Below are 12 crystals of space group Pm with their bulk modulus and density. The values come from calculations with PET-OMat-S, run in UPET 0.3.1. The mean atomic mass is not a calculated result. It follows from the formula.

| crystal | mean atomic mass (u) | bulk modulus (GPa) | density (g/cm³) |
|---|---|---|---|
| Fe3CoB4 | 33.71 | 263.8 | 7.079 |
| TaNi6Ir2Si3 | 83.48 | 211.7 | 11.227 |
| Ni4Pt3RuSi8 | 71.61 | 170.8 | 8.706 |
| CoPd3Si3Ge | 66.88 | 146.2 | 7.614 |
| Ni3PtSiGe3 | 77.14 | 138.9 | 9.055 |
| CoNiPt2Ge4 | 99.79 | 137.6 | 10.908 |
| CoNi2PtGe4 | 82.74 | 137.4 | 9.561 |
| AlIn3N4 | 53.43 | 133.1 | 6.091 |
| Si7Ge | 33.65 | 82.1 | 2.691 |
| AlGa2As3 | 65.20 | 61.7 | 4.563 |
| AlGaIn2Sb2As2 | 89.96 | 45.5 | 5.003 |
| Al3In9S14 | 60.12 | 31.9 | 4.394 |

Crystals with a higher bulk modulus mostly have a higher density. Compare Fe3CoB4 and CoNiPt2Ge4. Fe3CoB4 has a higher bulk modulus, 263.8 GPa against 137.6 GPa. Yet its density is lower, 7.079 g/cm³ against 10.908 g/cm³. The bulk modulus is highest for Fe3CoB4 (263.8 GPa) and lowest for Al3In9S14 (31.9 GPa).